## Crystals that contain selenium, computed formation energy and mean nearest-neighbour distance

The table lists the formation energy and mean nearest-neighbour distance of 14 crystals that contain selenium, calculated with PET-OMat-S+D3(BJ) in UPET.

```
crystal,formation energy (eV/atom),mean nearest-neighbour distance (Å)
K8SeS3 (Pm-3m),-1.166,3.1990
Sb2Te2Se (R3m),-0.162,2.9533
Bi2Se2S (P2/m),-0.408,2.8290
Hg3Te2Se (I-4m2),-0.103,2.7664
In4Se3 (Pnnm),-0.424,2.7307
Hf3Se5S (P31m),-1.401,2.6081
Hg2SeS (Cc),-0.168,2.5919
WSe2 (Pmn2_1),-0.449,2.5462
WMoSe3S (Cm),-0.707,2.4866
TiCu2PbSe4 (I-4),-0.417,2.4723
Al8Te2Se3S3 (P3m1),-0.610,2.4550
As2Se3 (P2_1/c),-0.086,2.4413
Ga2Se3 (Cc),-0.569,2.4001
Se2C (rutile),0.743,1.7047
```

No clear relation between the formation energy and the mean nearest-neighbour distance is seen in this table.